What follows are calculated elastic constant C12, longitudinal speed of sound and elastic constant C44 for 15 crystals of space group I4/mmm. I did the calculations in UPET 0.3.1 at the PET-MAD-S 1.6 level. I added the mean atomic mass for comparison, but it comes straight from the formula rather than from the calculations.

| crystal | C12 (GPa) | longitudinal speed of sound (km/s) | C44 (GPa) | mean atomic mass (u) |
|---|---|---|---|---|
| Ta3Nb2 | 107.88 | 3.42 | 26.9 | 145.7 |
| Sc3GaN4 | 96.73 | 8.93 | 160.7 | 32.6 |
| Cu2AgPt | 101.78 | 4.09 | 81.5 | 107.5 |
| Sc2AlN3 | 42.38 | 10.14 | 197.7 | 26.5 |
| TiTa2W2C5 | 279.38 | 6.27 | 126.4 | 83.8 |
| NbGe2 | 82.39 | 6.18 | 157.4 | 79.4 |
| TiNb2CN2 | 263.17 | 7.64 | 100.1 | 45.6 |
| YSc2InP4 | 35.50 | 6.08 | 35.7 | 52.2 |
| Sc3BN4 | 80.24 | 9.47 | 134.7 | 25.2 |
| Ta4CN2 | 123.01 | 5.08 | 76.1 | 109.1 |
| Li4AgCl5 | 27.23 | 4.60 | 17.0 | 31.3 |
| Hf4TaN5 | 231.76 | 5.24 | 62.2 | 96.5 |
| InCuSn | 47.52 | 3.33 | 14.7 | 99.0 |
| Zr2N2O | 121.98 | 6.77 | 18.2 | 45.3 |
| Pb4CI4 | 22.94 | 2.43 | 7.1 | 149.8 |

Of all the crystals here, Sc2AlN3 has the highest elastic constant C44, 197.7 GPa, and Pb4CI4 the lowest elastic constant C44, 7.1 GPa. Where the elastic constant C44 is higher, the longitudinal speed of sound is mostly higher as well. Cu2AgPt and Zr2N2O don't fit the trend. Although Cu2AgPt has the higher elastic constant C44 (81.5 GPa versus 18.2 GPa), its longitudinal speed of sound is lower: 4.09 km/s against 6.77 km/s. I see this again for NbGe2 against TiNb2CN2. The values of 157.4 GPa and 100.1 GPa make NbGe2 the one with the higher elastic constant C44, whereas its longitudinal speed of sound, at 6.18 km/s, is lower than the value for TiNb2CN2, 7.64 km/s. If I take only the 4 crystals that contain scandium, the elastic constant C44 averages 132.2 GPa. The others average 62.5 GPa.